In a series of Quantum ESPRESSO calculations with rev-vdW-DF2, the band gaps were determined for 9 crystals that contain gallium, and the table summarizes the outcome. The geometries entering the calculations had been obtained earlier by relaxation with PBEsol. The mean atomic mass listed for each crystal follows from its formula alone and does not come from the calculations.

| crystal | band gap (eV) | mean atomic mass (u) |
|---|---|---|
| AlGaSbN (P3m1) | 0.000 | 58.1 |
| GaTlSb2 (P4/mmm) | 0.000 | 129.4 |
| Nb2GaCo3 (P6_3/mmc) | 0.000 | 72.1 |
| Ga2InBi2P (I-4m2) | 0.000 | 117.2 |
| GaAlAs2 (R3m) | 0.850 | 61.6 |
| Al3Ga4As7 (P1) | 0.909 | 63.2 |
| Al4Ga2As5P (P3m1) | 0.973 | 54.4 |
| AlGaH6 (Imma) | 1.122 | 12.8 |
| GaAlN2 (R3m) | 2.660 | 31.2 |

The mean atomic mass and the band gap broadly move in opposite directions, so that crystals whose mean atomic mass is higher usually have a smaller band gap. Not all crystals follow the trend, as Al3Ga4As7 and AlGaSbN show. The mean atomic mass is higher for Al3Ga4As7 (63.2 u versus 58.1 u), but the band gap of Al3Ga4As7, 0.909 eV, is larger than that of AlGaSbN, 0.000 eV. If only the 6 crystals that contain aluminium are considered, the average band gap is 1.086 eV, whereas the other crystals give an average of 0.000 eV.